Point defects in crystals that contain zirconium and their maximum gap near the Fermi level, change in volume per atom and distance to the site's neighbours

This section treats 17 point defects in crystals that contain zirconium. The table gives their maximum gap near the Fermi level, change in volume per atom and distance to the site's neighbours, each computed with r2SCAN in VASP 6.6.1.

```
crystal	crystal structure	defect	max. gap near the Fermi level (eV)	change in volume (%)	mean distance to neighbours (Å)
Li2ZrTeO6	R3	Se-doped, cell of 40 atoms	2.7	-1.871	1.8184
ZrHfTi2O8	Pm	N-doped, cell of 24 atoms	1.5	1.078	1.9775
Zr3N4	Fd-3m	16.7% Al	1.2	-3.905	1.9883
ZrHf3O8	P-4m2	16.7% Ta	3.8	-0.108	1.9921
ZrHfO4	Cmmm	Ti-doped, cell of 24 atoms	3.2	-2.450	1.9967
Zr3GeO8	I-42m	Sc-doped, cell of 24 atoms	4.5	-0.007	2.0669
Zr3SiO8	Cmmm	Sb-doped, cell of 24 atoms	1.4	0.277	2.1176
Zr2HfTiO8	C222	12.5% N	1.3	1.601	2.1325
Zr3HfO8	Pmm2	6.25% N	2.0	1.549	2.1331
ZrSiC2	R3m	25% Sb	0.6	-0.044	2.1582
Ba4Zr2HfTiO12	I4mm	8.33% N	1.4	1.823	2.1627
BaSrZr2O6	Imm2	8.33% F	4.1	1.008	2.2169
ZrSnSe2S2	Cc	Al-doped, cell of 24 atoms	0.3	-2.808	2.5267
BaZrO3	cubic perovskite	16.7% As	0.9	14.058	2.6681
ScZrAgS4	Imma	Cl-doped, cell of 28 atoms	1.0	0.270	2.7633
Sr2ZrTiO6	I4/m	10% La	3.3	0.148	2.7975
Ba2ZrHfO6	P4/mmm	Na-doped, cell of 30 atoms	4.0	-0.627	2.9964
```

The maximum gap near the Fermi level spans a range from 0.3 eV for Al-doped ZrSnSe2S2 to 4.5 eV for Sc-doped Zr3GeO8. Knowing the maximum gap near the Fermi level of a crystal in this table tells little about its distance to the site's neighbours. The 13 crystals that contain oxygen have a mean maximum gap near the Fermi level of 2.6 eV, the others one of 0.8 eV.